Crystals that contain hafnium, phonon-limited resistivity at 300 K, electron mean free path at 300 K and Debye temperature

For 14 crystals that contain hafnium I computed the phonon-limited resistivity at 300 K, electron mean free path at 300 K and Debye temperature using r2SCAN as implemented in the unnamed plane-wave code. The values are collected below.

```
crystal              resistivity from phonons at 300 K (μΩ cm)  electron mean free path at 300 K (nm)  elastic Debye temperature (K)
HfZn2 (cubic Laves)                                      55.29                                    2.1                          332.0
HfNbGe2 (P4/mmm)                                         58.00                                    2.8                          323.2
HfTiN2 (P4/mmm)                                          24.38                                    2.8                          643.9
ZrHf2TiN4 (I-4m2)                                        25.45                                    3.1                          604.1
HfN (rock salt)                                          15.75                                    4.3                          505.9
HfNbN2 (P-6m2)                                           34.83                                    4.4                          585.5
HfTiCN (P3m1)                                            34.27                                    4.4                          586.0
HfNbSi (P3m1)                                            28.39                                    4.6                          295.6
HfNbC2 (P4/mmm)                                          23.12                                    5.0                          652.1
ZrHfN2 (P-6m2)                                           19.88                                    7.8                          565.3
Hf2CN (P4/mmm)                                           12.58                                    9.6                          561.9
HfVB2 (P4/mmm)                                            9.93                                    9.8                          533.3
HfNbN (P3m1)                                             33.52                                   10.0                          455.2
HfC (rock salt)                                          13.10                                   24.9                          554.5
```

The Debye temperature ranges from 295.6 K for HfNbSi to 652.1 K for HfNbC2. The Debye temperature and the phonon-limited resistivity at 300 K appear unrelated here. For the 3 entries that contain titanium, the mean Debye temperature comes to 611.3 K, compared with 487.7 K for all others.